Below are 19 crystals that contain titanium. The maximum zone-centre phonon frequency without LO shift and mean nearest-neighbour distance in the table come from PET-OMAD-S calculations run in UPET 0.3.1. The calculations do not produce the mean atomic mass. It is taken from the formula.

| crystal | max. phonon at Γ, no LO shift (cm⁻¹) | mean atomic mass (u) | mean nearest-neighbour distance (Å) |
|---|---|---|---|
| TiTaNb2 (Heusler) | 213.02 | 104 | 2.8185 |
| TiAu4 (I4/m) | 199.76 | 167 | 2.7911 |
| TiAl (I4_1/amd) | 339.88 | 37 | 2.7129 |
| TiTaNbRu3 (Amm2) | 253.37 | 104 | 2.6636 |
| Ti4Si3Ge (P2/m) | 374.60 | 44 | 2.6066 |
| TiWSi2 (P-6m2) | 430.76 | 72 | 2.5712 |
| TiCoSb (half-Heusler) | 248.47 | 76 | 2.5193 |
| Ti3AlB (Pm-3m) | 700.05 | 36 | 2.2931 |
| HfTiC2 (P4/mmm) | 646.44 | 63 | 2.2313 |
| TiSnN2 (R-3m) | 504.17 | 49 | 2.2082 |
| Hf2TiCN2 (P3m1) | 634.32 | 74 | 2.1947 |
| Hf2TiMoN4 (R3m) | 580.98 | 70 | 2.1683 |
| Ti2NbW3N6 (P3m1) | 595.02 | 69 | 2.1541 |
| TiC (rock salt) | 519.12 | 30 | 2.1466 |
| ZrTi4N5 (R-3m) | 612.28 | 35 | 2.1233 |
| Ti2Nb2CN3 (P4mm) | 630.80 | 42 | 2.1090 |
| Ti3Mo3C5 (Cm) | 737.76 | 45 | 2.0579 |
| TiO2 (P4_2/mnm) | 779.17 | 27 | 1.9418 |
| TiWO5 (Pmc2_1) | 1033.77 | 45 | 1.8023 |

TiTaNb2 has the largest mean nearest-neighbour distance in the table at 2.8185 Å, and TiWO5 the smallest mean nearest-neighbour distance at 1.8023 Å. The mean nearest-neighbour distance and the maximum zone-centre phonon frequency without LO shift tend to move in opposite directions in this table. Ti3AlB and TiC go against this: the mean nearest-neighbour distance of Ti3AlB is larger (2.2931 Å against 2.1466 Å), yet its maximum zone-centre phonon frequency without LO shift is higher (700.05 cm⁻¹ against 519.12 cm⁻¹). The trend also fails for HfTiC2 and Ti2NbW3N6. For HfTiC2 the mean nearest-neighbour distance is 2.2313 Å, against 2.1541 Å for Ti2NbW3N6, so its mean nearest-neighbour distance is larger. Its maximum zone-centre phonon frequency without LO shift, however, is higher: 646.44 cm⁻¹ compared with 595.02 cm⁻¹.